Results for films with (100) faces that contain oxygen: electron affinity, minimum direct gap and ionisation energy

This table holds calculated values of electron affinity, minimum direct gap and ionisation energy for 8 films with (100) faces that contain oxygen. The calculations used PBE0@PBE and were run in GPAW. Structures used here come from earlier relaxations with LDA.

```
crystal,crystal structure,film,electron affinity (eV),minimum direct gap (eV),ionisation energy (eV)
HfGeO4(100),Cmmm,9.7 Å,6.0,3.303,9.31
ZnO(100),P4_2/mnm,11.1 Å,4.0,3.546,7.52
SiGeO4(100),Pmn2_1,6.9 Å,4.8,3.862,8.63
InHO2(100),Pmn2_1,4.9 Å,3.8,4.000,7.75
ZrHfO4(100),Pmmn,5.3 Å,1.1,4.993,6.05
HfO2(100),P4_2/nmc,8.8 Å,1.0,5.637,6.59
AlGaO3(100),C2/m,11.5 Å,2.6,5.905,8.48
CO2(100),P4_12_12,4.0 Å,2.1,7.514,9.64
```

In most pairs of crystals, the one with the larger electron affinity has the smaller minimum direct gap. Compare AlGaO3(100) and ZrHfO4(100): the electron affinity is 2.6 eV for AlGaO3(100) and 1.1 eV for ZrHfO4(100), while the minimum direct gap is 5.905 eV and 4.993 eV. Against the tendency, the minimum direct gap of AlGaO3(100) is larger. CO2(100) and HfO2(100) do not follow the tendency either. CO2(100) reaches the larger electron affinity of the two (2.1 eV against 1.0 eV), yet its minimum direct gap (7.514 eV) is larger than that of HfO2(100) (5.637 eV). HfGeO4(100) reaches the largest electron affinity in the table (6.0 eV), while HfO2(100) has the smallest (1.0 eV).